### Mean nearest-neighbour distance, elastic constant C13 and density of crystals that contain cobalt

I ran MACE-MPA-0 calculations in MACE 0.3.16 for 12 crystals that contain cobalt and collected their mean nearest-neighbour distance, elastic constant C13 and density in the table below.

```
crystal              mean nearest-neighbour distance (Å)  C13 (GPa)  density (g/cm³)
Al3Co (P4/mmm)                                      2.54       68.7              4.1
Y2AlCoO6 (P-6m2)                                    1.97      138.1              4.8
Al2CoNi (P4mm)                                      2.42      108.0              5.7
Co2Si2Ge (I4/mmm)                                   2.40       90.3              5.9
Al4CoPt (I422)                                      2.55       67.8              6.6
CrCoTeSe (P3m1)                                     2.60       53.4              7.2
Ga2Fe3Co3Ag2 (P4mm)                                 2.57      102.6              8.5
NbFeCo3Cu3 (P-4m2)                                  2.54      144.9              8.8
Nb2Co3Ag (R-3m)                                     2.56      140.7              9.3
TaNbCo8Mo2 (P3m1)                                   2.47      158.4             10.4
CoCuPtMo9 (P4mm)                                    2.72      228.3             11.0
CoWGe (P3_112)                                      2.54      193.2             13.0
```

Elastic constant C13 and density broadly move together. Most crystals with a higher elastic constant C13 also have a higher density. An example against the trend: Y2AlCoO6 has a higher elastic constant C13 than CrCoTeSe, 138.1 GPa compared with 53.4 GPa, and still a lower density, 4.8 g/cm³ compared with 7.2 g/cm³. No crystal in the table exceeds CoCuPtMo9 in elastic constant C13 (228.3 GPa), and none falls below CrCoTeSe (53.4 GPa).